Minimum optical phonon frequency and lattice parameter a across a set of crystals of space group F-43m

The values in this table were calculated, not taken from elsewhere: minimum optical phonon frequency and lattice parameter a for 13 crystals of space group F-43m, from EAM runs in LAMMPS. The mean atomic mass was not a result of the calculations but followed from the formula.

```
crystal	min. optical phonon at Γ (cm⁻¹)	mean atomic mass (u)	a (Å)
NiCu2Ag	158.6	73.41	6.00
FeNi2Pt	175.3	92.08	5.70
TiCu2Au	126.6	92.98	6.22
AlNiCuAg	140.6	64.27	6.12
AlCuAgPt	113.3	98.37	6.18
NiAgAu2	103.7	140.13	6.31
TiCu4Ag	57.0	68.32	6.93
TaAlCuPt	111.1	116.64	6.29
FePd2Pt	125.2	115.94	6.04
TiAlCuPt	120.6	83.37	6.23
AlNiCuAu	123.8	86.55	6.08
NiCu2Pt	161.5	95.22	5.74
AlCu2Ag	135.1	65.49	6.15
```

The lattice parameter a and the minimum optical phonon frequency tended to move in opposite directions: where the lattice parameter a was larger, the minimum optical phonon frequency was mostly lower. TiCu2Au and AlNiCuAu did not fit this. The lattice parameter a of TiCu2Au was larger (6.22 Å against 6.08 Å), but its minimum optical phonon frequency was higher, 126.6 cm⁻¹ against 123.8 cm⁻¹. For the 3 crystals that contain titanium, the minimum optical phonon frequency averaged 101.4 cm⁻¹, compared with 134.8 cm⁻¹ for the remaining ones.